The table below lists the net spin moment per atom and formation energy of 10 crystals of four elements, as calculated with PBE in GPAW 26.7.0.

| crystal | net moment per atom (μB) | formation energy (eV/atom) |
|---|---|---|
| HfFe2SnSb (I4mm) | 0.00 | 0.1344 |
| MnFeS2O8 (C2/m) | 0.75 | -1.2744 |
| VCo4Mo3Si4 (P-43m) | 0.16 | -0.2957 |
| MnAl2FeF10 (C2/m) | 0.64 | -2.8739 |
| Cr2BiSbO6 (R3) | 0.60 | -1.3724 |
| V4Mn3PbO12 (Im-3) | 0.95 | -1.9052 |
| NiH2SeO5 (C2/c) | 0.22 | -0.7685 |
| GaTlFe2Co4 (R-3m) | 1.28 | 0.0680 |
| Mn6GaAuC2 (P4/mmm) | 1.43 | -0.0664 |
| HfTi2MoO8 (P422) | 0.17 | -2.6888 |

Within this table, the net spin moment per atom showed no consistent dependence on the formation energy. It should be kept in mind that calculations of this kind did not establish that each crystal could be prepared, and some existed only in theory.